Listed below are 9 lithium interstitials in crystals that contain oxygen with their defect formation energy and maximum shift of a host atom, calculated in MACE 0.3.16 at the MACE-MPA-0 level.

<table>
<tr><th>crystal</th><th>crystal structure</th><th>defect</th><th>defect formation energy (eV)</th><th>max. shift of a host atom (Å)</th></tr>
<tr><td>ScAl2BiO6</td><td>R3</td><td>Li interstitial, cell of 41 atoms</td><td>1.168</td><td>1.22</td></tr>
<tr><td>BaSnO3</td><td>cubic perovskite</td><td>Li interstitial, cell of 36 atoms</td><td>−0.091</td><td>0.39</td></tr>
<tr><td>MgAl4CdO8</td><td>F-43m</td><td>Li interstitial, cell of 29 atoms</td><td>2.156</td><td>0.39</td></tr>
<tr><td>La2O3</td><td>P-3m1</td><td>Li interstitial, +1% biaxial strain in the (0001) plane, cell of 31 atoms</td><td>0.560</td><td>0.37</td></tr>
<tr><td>Al2GaInO6</td><td>R3</td><td>Li interstitial, cell of 41 atoms</td><td>−0.096</td><td>0.27</td></tr>
<tr><td>HfGeO4</td><td>Cmmm</td><td>Li interstitial, cell of 25 atoms</td><td>−0.957</td><td>0.24</td></tr>
<tr><td>Al2Ga2SiO8</td><td>C2/m</td><td>Li interstitial, cell of 40 atoms</td><td>−1.339</td><td>0.17</td></tr>
<tr><td>MgZn2O3</td><td>P3m1</td><td>Li interstitial, cell of 49 atoms</td><td>0.004</td><td>0.17</td></tr>
<tr><td>YScTa2O8</td><td>P2</td><td>Li interstitial, cell of 25 atoms</td><td>−0.267</td><td>0.13</td></tr>
</table>

Of all entries, the Li interstitial in MgAl4CdO8 has the highest defect formation energy (2.156 eV) and the Li interstitial in Al2Ga2SiO8 the lowest defect formation energy (−1.339 eV). As a tendency, the crystals with the larger maximum shifts of a host atom also have the higher defect formation energies. Compared with the Li interstitial in MgZn2O3, the Li interstitial in Al2GaInO6 has a larger maximum shift of a host atom (0.27 Å against 0.17 Å) but a defect formation energy that is lower (−0.096 eV against 0.004 eV). This pair runs against the tendency. The energies listed are for neutral defects, taking the pure elements as the source and sink of atoms.